# Maximum shift of a host atom, defect formation energy and outward shift of the neighbours results for indium vacancies

For 17 indium vacancies, the maximum shift of a host atom, defect formation energy and outward shift of the neighbours were calculated at the MACE-MPA-0 level in MACE 0.3.16. The results are tabulated below.

```
crystal     crystal structure                                                                   defect  max. shift of a host atom (Å)  defect formation energy (eV)  mean outward shift of neighbours (Å)
Ga2InAs3                   Cm  In vacancy, +0.8% biaxial strain in the (10-10) plane, cell of 23 atoms                            0.4                           1.8                                 -0.38
ScInPt                  P-62m                                             In vacancy, cell of 26 atoms                            0.5                           1.8                                 -0.21
AlGaIn2O6                  Cm                               In vacancy (4-fold site), cell of 29 atoms                            0.4                           6.8                                 -0.10
GaIn5Sb2P4               C222                               In vacancy (site 1 of 3), cell of 23 atoms                            0.5                           1.5                                 -0.28
Y3InC                   Pm-3m                                             In vacancy, cell of 34 atoms                            0.1                           3.1                                  0.09
In3AsP2                  P3m1                               In vacancy (next to 4 P), cell of 23 atoms                            0.2                           3.1                                 -0.17
AlInPt                  I-4m2    In vacancy, +3.6% biaxial strain in the (001) plane, cell of 23 atoms                            0.1                           2.0                                 -0.07
In2SbAs                   R3m                     In vacancy (next to 1 As and 3 Sb), cell of 27 atoms                            0.5                           1.3                                 -0.43
In4Te3                   R-3m                              In vacancy (next to 6 Te), cell of 27 atoms                            0.2                           0.3                                  0.04
In2TeC                    R3m                               In vacancy (3-fold site), cell of 27 atoms                            0.4                           2.2                                  0.44
In6Sb5As                P-4m2                               In vacancy (site 1 of 3), cell of 23 atoms                            0.5                           2.0                                 -0.38
GaIn2As3                   Cm                               In vacancy (site 3 of 4), cell of 35 atoms                            0.4                           2.0                                 -0.33
Mg3In              Cu3Au type                                             In vacancy, cell of 31 atoms                            0.0                           1.1                                 -0.01
Ga2InN3                  P3m1                               In vacancy (site 1 of 2), cell of 35 atoms                            0.1                           5.1                                  0.01
In4SbAs2P                  Pm                     In vacancy (next to 3 As and 1 Sb), cell of 31 atoms                            2.3                           1.7                                 -0.65
Sc2GaIn2N5                R3m                               In vacancy (site 2 of 2), cell of 29 atoms                            0.2                           1.6                                  0.15
Al2GaIn3N6                 Cm                               In vacancy (site 1 of 3), cell of 35 atoms                            0.2                           5.2                                  0.05
```

The In vacancy in In2TeC came out with the largest outward shift of the neighbours, 0.44 Å. At the other end, the In vacancy in In4SbAs2P gave -0.65 Å. As a rule, where the maximum shift of a host atom was larger, the outward shift of the neighbours was smaller. Against the tendency, the In vacancy in In2TeC shows a larger maximum shift of a host atom than the In vacancy in AlInPt (0.4 Å vs. 0.1 Å), while its outward shift of the neighbours is larger (0.44 Å vs. -0.07 Å). Of the entries, 6 contain arsenic. Their mean outward shift of the neighbours was -0.39 Å, against 0.01 Å for the others. Each defect was neutral, and the pure elements served as the reservoir for exchanged atoms in the energies.